# Density and mean nearest-neighbour distance of crystals of space group P4mm

Below are density and mean nearest-neighbour distance of 11 crystals of space group P4mm, calculated with MACE-MPA-0 using MACE 0.3.16. The mean atomic mass is not a computed result, it follows from the formula.

\begin{tabular}{lrrr}
\hline
crystal & density (g/cm³) & mean atomic mass (u) & mean nearest-neighbour distance (Å) \\
\hline
TaNbP2O10 & 4.703 & 35.4 & 1.6144 \\
RbKNb2O6 & 4.024 & 40.6 & 2.1095 \\
Mg2ZnGeO4 & 4.298 & 31.3 & 2.1186 \\
K3TaNb2O9 & 5.153 & 41.9 & 2.1233 \\
SrZrO3 & 5.054 & 45.4 & 2.1898 \\
YSc2InN4 & 5.662 & 43.7 & 2.2489 \\
CrFeNi2 & 8.292 & 56.3 & 2.4647 \\
Mn3GaFe3Ge & 7.931 & 59.3 & 2.5593 \\
TiPtRu3Si5 & 8.605 & 68.7 & 2.5596 \\
Co2Cu4PdPt & 10.957 & 84.2 & 2.5635 \\
ScZr3Al12 & 3.873 & 40.2 & 2.8342 \\
\hline
\end{tabular}

A higher density usually goes with a higher mean atomic mass. TaNbP2O10 breaks the pattern relative to RbKNb2O6, with a higher density (4.703 g/cm³ vs 4.024 g/cm³) but a lower mean atomic mass (35.4 u vs 40.6 u). RbKNb2O6 has heavier atoms than TaNbP2O10 but is still less dense. Its atoms take up more room, 16.77 Å³ against 12.51 Å³, and with density being mean atomic mass over volume per atom, that settles it. At 10.957 g/cm³, the density of Co2Cu4PdPt is the highest here. The density of ScZr3Al12, 3.873 g/cm³, is the lowest.